**The bulk modulus, Poisson's ratio and elastic constant C44 of crystals that contain sodium from calculation**

The following table reports calculated values of the bulk modulus, Poisson's ratio and elastic constant C44 for 7 crystals that contain sodium, obtained at the PBEsol level in VASP.

```
crystal      structure  bulk modulus (GPa)  Poisson's ratio  C44 (GPa)
Na3PS4           I-43m                26.4            0.416          1
Na3SbSe4         I-43m                22.4            0.386          3
K2NaScF6         Fm-3m                44.0            0.261         19
NaGe3       Cu3Au type                55.9            0.350         20
NaCuS           P4/nmm                54.9            0.276         29
NaLi2P         Heusler                40.6            0.203         34
BaNaNbSnO6       F-43m               169.4            0.261         83
```

The data suggest that the Poisson's ratio is generally lower in crystals whose elastic constant C44 is higher. A counterexample is provided by NaCuS, whose elastic constant C44 is higher than that of K2NaScF6 (29 GPa against 19 GPa) while its Poisson's ratio is higher (0.276 against 0.261).